C-axis thermal expansion coefficient at 300 K and Poisson's ratio for a set of crystals that contain tellurium

The table lists the c-axis thermal expansion coefficient at 300 K and Poisson's ratio of 20 crystals that contain tellurium. All values were calculated with PBEsol in VASP 6.6.1.

| crystal | c-axis thermal expansion coefficient at 300 K (×10⁻⁶/K) | Poisson's ratio |
|---|---|---|
| RhTe (NiAs type) | 4.71 | 0.373 |
| CdHgTeSe (P3m1) | 2.01 | 0.365 |
| HgCdTe2 (P3m1) | 5.71 | 0.354 |
| NiTe (NiAs type) | 16.26 | 0.353 |
| MgZnTe2 (P3m1) | 1.89 | 0.336 |
| ZnCdTe2 (P3m1) | 5.77 | 0.334 |
| Zn2CdTeS2 (P3m1) | 4.50 | 0.329 |
| Zn2TeS (P3m1) | 4.21 | 0.305 |
| ZnBeCdTe3 (P3m1) | 4.97 | 0.304 |
| RbAuTe (P6_3/mmc) | 54.23 | 0.300 |
| ScTe (NiAs type) | 11.05 | 0.282 |
| Pb3Te2S (P-3m1) | 18.32 | 0.260 |
| CsYTe2 (R-3m) | 20.29 | 0.257 |
| InTlTe2 (I4/mcm) | 15.67 | 0.256 |
| RbYTe2 (R-3m) | 22.57 | 0.253 |
| KLiTe (P4/nmm) | 27.28 | 0.251 |
| LuTlTe2 (R-3m) | 24.58 | 0.245 |
| LiSbTe2 (R-3m) | 24.07 | 0.244 |
| KCuTe (P6_3/mmc) | 46.86 | 0.243 |
| GeTe (R3m) | 7.34 | 0.200 |

Crystals with a larger c-axis thermal expansion coefficient at 300 K mostly have a lower Poisson's ratio. There are exceptions. RbAuTe does not fit the pattern when set beside GeTe. Its c-axis thermal expansion coefficient at 300 K is larger (54.23 ×10⁻⁶/K against 7.34 ×10⁻⁶/K). Its Poisson's ratio is higher (0.300 against 0.200). The c-axis thermal expansion coefficient at 300 K of RbAuTe is 54.23 ×10⁻⁶/K, the largest in the table. The c-axis thermal expansion coefficient at 300 K of MgZnTe2 is 1.89 ×10⁻⁶/K, the smallest.